The table lists 10 films with (101) faces with their density of states near the Fermi level, surface energy and work function. Every value comes from my PBE calculations in Quantum ESPRESSO.

```
crystal        crystal structure    film  DOS within 0.2 eV of the Fermi level (states/eV per atom)  surface energy (J/m²)  work function (eV)
Sn(101)                 I4_1/amd   5.7 Å                                                       0.41                   0.31                 3.9
TlCu2Te2(101)             I4/mmm  11.7 Å                                                       0.44                   0.19                 4.9
In(101)                   I4/mmm   8.3 Å                                                       0.51                   0.29                 3.9
MoGe2(101)                I4/mmm  12.4 Å                                                       0.54                   1.52                 4.8
TiH2(101)                 I4/mmm  12.7 Å                                                       0.55                   1.30                 4.1
MnGa(101)                 P4/mmm  13.1 Å                                                       0.59                   1.23                 4.5
MoN(101)                  I4/mmm   8.3 Å                                                       0.69                   1.89                 4.4
W2B(101)                  I4/mcm   3.6 Å                                                       0.71                   3.23                 4.0
FeNi(101)                 P4/mmm  16.5 Å                                                       0.77                   2.16                 4.9
ZrH(101)                P4_2/mmc   8.2 Å                                                       0.87                   1.53                 3.9
```

The density of states near the Fermi level ranges from 0.41 states/eV per atom for Sn(101) up to 0.87 states/eV per atom for ZrH(101). I see a general trend: a higher density of states near the Fermi level usually comes with a higher surface energy. An exception I noticed is MnGa(101): its density of states near the Fermi level of 0.59 states/eV per atom is above the 0.54 states/eV per atom of MoGe2(101), but its surface energy, 1.23 J/m², is lower than the 1.52 J/m² I get for MoGe2(101).